### Values of densities of states near the Fermi level obtained for crystals of two elements

The following table contains the densities of states near the Fermi level of 9 crystals of two elements. These values were obtained by calculation with PBEsol, run in GPAW. Prior to these calculations, r2SCAN had been used to relax the crystal structures. No calculation was needed for the mean atomic mass, which was derived from the formula of each crystal.

| crystal | structure | mean atomic mass (u) | DOS within 0.2 eV of the Fermi level (states/eV per atom) |
|---|---|---|---|
| GeSn | zinc blende | 95.67 | 0.0 |
| Ge3C | C2/m | 57.48 | 0.1 |
| SnPb | P-6m2 | 162.95 | 0.2 |
| TaC | rock salt | 96.48 | 0.3 |
| YS | rock salt | 60.48 | 0.4 |
| GeSn3 | I-42d | 107.19 | 0.5 |
| GaCo | CsCl type | 64.33 | 0.7 |
| TiCu | Amm2 | 55.71 | 1.0 |
| WP | zinc blende | 107.41 | 1.4 |

Of the crystals in the table, WP had the highest density of states near the Fermi level, at 1.4 states/eV per atom, and GeSn the lowest, at 0.0 states/eV per atom. The values did not reveal any clear connection between the density of states near the Fermi level and the mean atomic mass. A mean density of states near the Fermi level of 0.2 states/eV per atom was found for the 3 crystals that contain germanium, against 0.7 states/eV per atom for the rest.